# Calculated defect formation energy, maximum shift of a host atom and outward shift of the neighbours of molybdenum vacancies

The defect formation energy, maximum shift of a host atom and outward shift of the neighbours of 6 molybdenum vacancies were obtained from PBE+D3(BJ) calculations run in VASP, and the results are tabulated here.

| crystal | crystal structure | defect | defect formation energy (eV) | max. shift of a host atom (Å) | mean outward shift of neighbours (Å) |
|---|---|---|---|---|---|
| NbMo3S8 | P-6m2 | Mo vacancy (site 1 of 2), cell of 35 atoms | 6.92 | 0.1 | 0.1 |
| WMo3Se2S6 | P3m1 | Mo vacancy (site 1 of 3), cell of 35 atoms | 6.83 | 0.1 | 0.1 |
| MoSeS | P-6m2 | Mo vacancy (next to 6 S), cell of 23 atoms | 6.83 | 0.0 | 0.0 |
| Mo4SeS7 | Pm | Mo vacancy (site 1 of 4), cell of 23 atoms | 6.07 | 0.5 | 0.0 |
| Mo2TeS3 | P3m1 | Mo vacancy (next to 3 S and 3 Te), cell of 23 atoms | 3.91 | 0.1 | −0.1 |
| WMo3Se4S4 | P3m1 | Mo vacancy (next to 6 Se), cell of 35 atoms | 5.24 | 0.1 | −0.1 |

The calculated defect formation energy was highest for the Mo vacancy in NbMo3S8 (6.92 eV) and lowest for the Mo vacancy in Mo2TeS3 (3.91 eV). Crystals with a larger outward shift of the neighbours mostly had a higher defect formation energy as well. Energies of the defects, all neutral, were given for atoms exchanged with the pure elements.